# Crystals that contain nitrogen, calculated volume per atom, elastic constant C33 and longitudinal speed of sound

This page collects calculated volume per atom, elastic constant C33 and longitudinal speed of sound for 7 crystals that contain nitrogen. The calculations were carried out in UPET at the PET-MAD-S 1.6 level. The mean atomic mass column is obtained from the formula alone, not from the calculations.

| crystal | structure | volume per atom (Å³) | mean atomic mass (u) | C33 (GPa) | longitudinal speed of sound (km/s) |
|---|---|---|---|---|---|
| Nb2V2CN3 | P3m1 | 9.87 | 42.72 | 712 | 8.8 |
| Ta2MoN3 | P-6m2 | 10.55 | 83.31 | 611 | 6.1 |
| LiTa2InN4 | I-4m2 | 10.62 | 67.46 | 387 | 6.3 |
| Hf4TiN5 | I4/mmm | 11.29 | 83.19 | 469 | 5.8 |
| YInN2 | P4/nmm | 13.69 | 57.94 | 297 | 6.5 |
| NaSnN | P6_3mc | 17.61 | 51.90 | 57 | 4.8 |
| HgSnPN | P3m1 | 21.06 | 91.07 | 149 | 3.8 |

The highest elastic constant C33 in the table is found for Nb2V2CN3 (712 GPa), the lowest for NaSnN (57 GPa). Crystals with a larger volume per atom tend to have a lower elastic constant C33. This does not hold for every pair. Hf4TiN5 has a larger volume per atom than LiTa2InN4 (11.29 Å³ against 10.62 Å³), but a higher elastic constant C33 (469 GPa against 387 GPa).